Calculated density of states near the Fermi level and work function for 9 films with (10-11) faces. Method HSE06, program unnamed. Before the runs, all structures had been relaxed with r2SCAN.

```
crystal        crystal structure    film  DOS within 0.2 eV of the Fermi level (states/eV per atom)  work function (eV)
TiB2(10-11)               P6/mmm  12.1 Å                                                        0.2                 4.6
HfB2(10-11)               P6/mmm  10.6 Å                                                        0.2                 4.3
Ag(10-11)               P6_3/mmc  11.4 Å                                                        0.3                 4.2
ZrO(10-11)                 P-62m   5.2 Å                                                        0.4                 3.1
Ta6Al7(10-11)               R-3m  13.1 Å                                                        0.5                 4.0
Ir3W(10-11)             P6_3/mmc  12.9 Å                                                        0.6                 4.8
Ag2Pd7(10-11)              P-31m  10.6 Å                                                        0.8                 4.7
Ti3Sn(10-11)            P6_3/mmc   3.4 Å                                                        0.9                 3.8
Ti(10-11)                 P6/mmm   6.8 Å                                                        1.0                 4.1
```

Checked density of states near the Fermi level against work function: no clear connection in these data.